Mean nearest-neighbour distance and electron affinity for a set of films that contain aluminium

For 10 films that contain aluminium, the table gives the mean nearest-neighbour distance and electron affinity as calculated with HSE06 in the unnamed plane-wave code.

| crystal | crystal structure | film | mean nearest-neighbour distance (Å) | electron affinity (eV) |
|---|---|---|---|---|
| AlCuO2(10-10) | P6_3/mmc | 4.9 Å | 1.8326 | 2.645 |
| ZnAlNO(100) | Pca2_1 | 11.0 Å | 1.8276 | 3.172 |
| AlAgO2(10-10) | P6_3/mmc | 12.5 Å | 1.9398 | 3.388 |
| SrAlGaSe4(101) | P4/nbm | 9.6 Å | 2.4498 | 3.403 |
| ZnAlPS(11-20) | R3m | 13.4 Å | 2.3080 | 3.736 |
| AlSiP3(001) | Pnma | 6.1 Å | 2.2627 | 3.739 |
| GaAlSb2(110) | I-42d | 8.7 Å | 2.6499 | 3.864 |
| GaAlAs2(110) | I-42d | 18.0 Å | 2.4473 | 4.022 |
| Al2CuAgTe4(100) | I-42m | 6.1 Å | 2.5251 | 4.198 |
| Mg2AlAgS4(100) | I-42m | 14.2 Å | 2.3122 | 4.439 |

A larger electron affinity generally goes with a larger mean nearest-neighbour distance. An exception: Mg2AlAgS4(100), with a larger electron affinity than GaAlSb2(110) (4.439 eV against 3.864 eV), has a mean nearest-neighbour distance of 2.3122 Å, which is smaller than the 2.6499 Å of GaAlSb2(110).

Likewise, AlSiP3(001) has a larger electron affinity than SrAlGaSe4(101) (3.739 eV vs. 3.403 eV) and nevertheless a smaller mean nearest-neighbour distance (2.2627 Å vs. 2.4498 Å). The 3 crystals that contain oxygen have a mean electron affinity of 3.068 eV. The others have a mean of 3.914 eV. The electron affinity is almost equal for AlAgO2(10-10) and SrAlGaSe4(101), at 3.388 eV and 3.403 eV. Their mean nearest-neighbour distance differs clearly: 1.9398 Å against 2.4498 Å. In the table, Mg2AlAgS4(100) has the largest electron affinity, at 4.439 eV, and AlCuO2(10-10) has the smallest electron affinity, at 2.645 eV.